Table of elastic constant C13 and mean nearest-neighbour distance for crystals that contain zinc

We ran PBEsol calculations in SIESTA for 6 crystals that contain zinc and report their elastic constant C13 and mean nearest-neighbour distance in the following table. Unlike the other columns, the mean atomic mass is simply worked out from the formula.

```
crystal,structure,C13 (GPa),mean nearest-neighbour distance (Å),mean atomic mass (u)
ZnPbSeS,P3m1,21,2.54,95.9
MgZnSe2,R3m,38,2.49,61.9
LaZnSi,P6_3/mmc,50,2.69,77.5
Zn2Cd3TeS4,I-4m2,56,2.46,72.4
ZnSiN2,R3m,99,1.79,30.4
Zn3Ni2Cu,P4/mmm,167,2.48,62.8
```

At the top of the range in mean nearest-neighbour distance sits LaZnSi with 2.69 Å, and at the bottom ZnSiN2 with 1.79 Å. As a rule, the mean nearest-neighbour distance tends to be larger where the mean atomic mass is higher. Against the tendency, the mean nearest-neighbour distance of Zn2Cd3TeS4 is smaller than that of MgZnSe2 (2.46 Å against 2.49 Å), even though Zn2Cd3TeS4 has the higher mean atomic mass (72.4 u against 61.9 u).